The table below lists ionisation energy, electron affinity and band gap for 17 films that contain chlorine, calculated with PBE in Quantum ESPRESSO 7.5.

```json
[
  {"crystal": "KClO3(100)", "crystal structure": "Pnma", "film": "20.7 Å", "ionisation energy (eV)": 6.5, "electron affinity (eV)": 1.154, "band gap (eV)": 5.36},
  {"crystal": "RbClO3(11-20)", "crystal structure": "R3m", "film": "6.1 Å", "ionisation energy (eV)": 6.5, "electron affinity (eV)": 1.178, "band gap (eV)": 5.31},
  {"crystal": "NaLiCl2O8(010)", "crystal structure": "Amm2", "film": "3.4 Å", "ionisation energy (eV)": 7.4, "electron affinity (eV)": 2.092, "band gap (eV)": 5.31},
  {"crystal": "CsClO3(100)", "crystal structure": "Pmn2_1", "film": "6.6 Å", "ionisation energy (eV)": 6.3, "electron affinity (eV)": 1.126, "band gap (eV)": 5.19},
  {"crystal": "Ca2ClF3(11-20)", "crystal structure": "R3m", "film": "7.8 Å", "ionisation energy (eV)": 6.6, "electron affinity (eV)": 1.509, "band gap (eV)": 5.13},
  {"crystal": "Rb2BrCl(110)", "crystal structure": "P4/mmm", "film": "5.8 Å", "ionisation energy (eV)": 5.4, "electron affinity (eV)": 1.545, "band gap (eV)": 3.88},
  {"crystal": "LaCl3(0001)", "crystal structure": "–", "film": "9 Å, Cl at the surface", "ionisation energy (eV)": 7.2, "electron affinity (eV)": 3.432, "band gap (eV)": 3.78},
  {"crystal": "Cs2BrCl(010)", "crystal structure": "C2/m", "film": "7.7 Å", "ionisation energy (eV)": 5.1, "electron affinity (eV)": 1.547, "band gap (eV)": 3.60},
  {"crystal": "K6BrCl5(110)", "crystal structure": "P2/m", "film": "7.9 Å", "ionisation energy (eV)": 5.3, "electron affinity (eV)": 1.935, "band gap (eV)": 3.37},
  {"crystal": "La2Br3Cl3(0001)", "crystal structure": "–", "film": "9 Å, Br at the surface", "ionisation energy (eV)": 6.8, "electron affinity (eV)": 3.569, "band gap (eV)": 3.25},
  {"crystal": "CaCdAsCl(11-20)", "crystal structure": "P-6m2", "film": "4.7 Å", "ionisation energy (eV)": 4.7, "electron affinity (eV)": 2.744, "band gap (eV)": 2.00},
  {"crystal": "GaCuPCl(11-20)", "crystal structure": "R3m", "film": "7.7 Å", "ionisation energy (eV)": 5.4, "electron affinity (eV)": 3.616, "band gap (eV)": 1.83},
  {"crystal": "Cs2PtBr4Cl2(110)", "crystal structure": "–", "film": "8 Å, Cl at the surface", "ionisation energy (eV)": 6.4, "electron affinity (eV)": 4.635, "band gap (eV)": 1.76},
  {"crystal": "Mg2Zn2ClF7(100)", "crystal structure": "–", "film": "13 Å, Cl at the surface", "ionisation energy (eV)": 6.9, "electron affinity (eV)": 5.442, "band gap (eV)": 1.47},
  {"crystal": "AgCl(001)", "crystal structure": "rock salt", "film": "14.0 Å", "ionisation energy (eV)": 5.5, "electron affinity (eV)": 4.507, "band gap (eV)": 1.02},
  {"crystal": "Ca2NCl(11-20)", "crystal structure": "P-3m1", "film": "7.2 Å", "ionisation energy (eV)": 2.6, "electron affinity (eV)": 1.766, "band gap (eV)": 0.86},
  {"crystal": "ScH2Cl(11-20)", "crystal structure": "P6/mmm", "film": "5.4 Å", "ionisation energy (eV)": 4.7, "electron affinity (eV)": 4.083, "band gap (eV)": 0.59}
]
```

In general, the electron affinity is smaller where the band gap is larger. La2Br3Cl3(0001) and Ca2NCl(11-20) do not follow the tendency. The band gap is 3.25 eV for La2Br3Cl3(0001) and 0.86 eV for Ca2NCl(11-20), so larger for La2Br3Cl3(0001), while the electron affinity of La2Br3Cl3(0001) (3.569 eV) is larger than that of Ca2NCl(11-20) (1.766 eV). Averaged over the 4 crystals that contain oxygen, the electron affinity is 1.387 eV, against 3.102 eV for the remaining crystals. Of all entries, Mg2Zn2ClF7(100) has the largest electron affinity (5.442 eV) and CsClO3(100) the smallest (1.126 eV).